## Volume per atom, Young's modulus and density computed for crystals of three elements

The table lists volume per atom, Young's modulus and density for 16 crystals of three elements, calculated with SevenNet-l3i5+D3(BJ) in SevenNet 0.13.0.

```
crystal	structure	volume per atom (Å³)	Young's modulus (GPa)	density (g/cm³)
LuAl3O6	R-3	9.70	250.1	6.022
Sn4SeS7	Pm	23.37	45.4	4.608
Sb2Te2S	R3m	28.05	45.6	6.284
ScTaO4	Cmmm	12.01	229.3	6.681
ZrHfO4	I4_1/a	11.27	156.1	8.193
Al2CO	F-43m	11.43	165.4	2.978
Sr2NF	R-3m	18.72	82.8	4.619
Li3AgCl4	R-3m	17.28	35.3	3.249
Sc2AlN3	Immm	10.35	342.2	4.250
Ga2AsP	P-4m2	21.38	89.3	4.765
Mg2PCl	R3m	23.88	36.0	2.000
SiSnS4	P-4m2	23.09	31.9	3.296
Mg2PBr	R3m	25.98	27.2	2.549
AlInP2	I-42d	22.79	90.7	3.712
HfGeO4	Cmmm	11.07	282.0	7.879
BaTa2O6	Pbam	14.04	167.8	7.822
```

Where the Young's modulus is higher, the volume per atom is mostly smaller. Sb2Te2S is an exception: its Young's modulus is higher than that of SiSnS4 (45.6 GPa against 31.9 GPa), yet its volume per atom is larger (28.05 Å³ against 23.09 Å³).

AlInP2 and Li3AgCl4 also depart from the tendency: the Young's modulus of AlInP2 is higher (90.7 GPa against 35.3 GPa), but its volume per atom is larger (22.79 Å³ against 17.28 Å³). The 6 crystals that contain oxygen have a mean Young's modulus of 208.4 GPa, the others one of 82.6 GPa.